The table lists the mean nearest-neighbour distance and minimum direct gap of 17 crystals that contain silicon. All values were calculated with PBE in VASP 6.6.1.

```
crystal             mean nearest-neighbour distance (Å)  minimum direct gap (eV)
TiSi5C6 (R3)                                       1.90                     2.09
ZnSiH6 (Imma)                                      1.62                     2.40
Si2C3 (I-4m2)                                      1.82                     1.58
ZnCdSi2O6 (R3)                                     1.86                     2.93
SnSiO4 (P2_1/c)                                    1.83                     1.83
SiO2 (P6_3/mmc)                                    1.62                     5.37
HfSiSn2O8 (C2)                                     1.82                     3.10
BaSi6N8 (Imm2)                                     1.80                     3.64
LiAlSi2N4 (I-4)                                    1.81                     3.64
MgSiSb2 (I-42d)                                    2.67                     0.80
SiO2 (P4_32_12)                                    1.62                     5.50
SiPb2O4 (I4/mmm)                                   2.05                     2.12
Si7Sn (Amm2)                                       2.39                     0.34
TiSi3O8 (P-4)                                      1.64                     4.36
ZrSiO4 (Fmmm)                                      1.74                     4.18
MgAg2SiS4 (Pmn2_1)                                 2.28                     1.60
Si4Ge5Sn (Imm2)                                    2.44                     0.34
```

Si2C3 and MgAg2SiS4 nearly match in minimum direct gap (1.58 eV, 1.60 eV). In mean nearest-neighbour distance they are well apart (1.82 Å, 2.28 Å). In most cases, where the minimum direct gap is larger, the mean nearest-neighbour distance is smaller. The trend fails for SiPb2O4 against Si2C3. Minimum direct gap: 2.12 eV and 1.58 eV. Mean nearest-neighbour distance: 2.05 Å and 1.82 Å. The mean nearest-neighbour distance of SiPb2O4 is larger despite the larger minimum direct gap.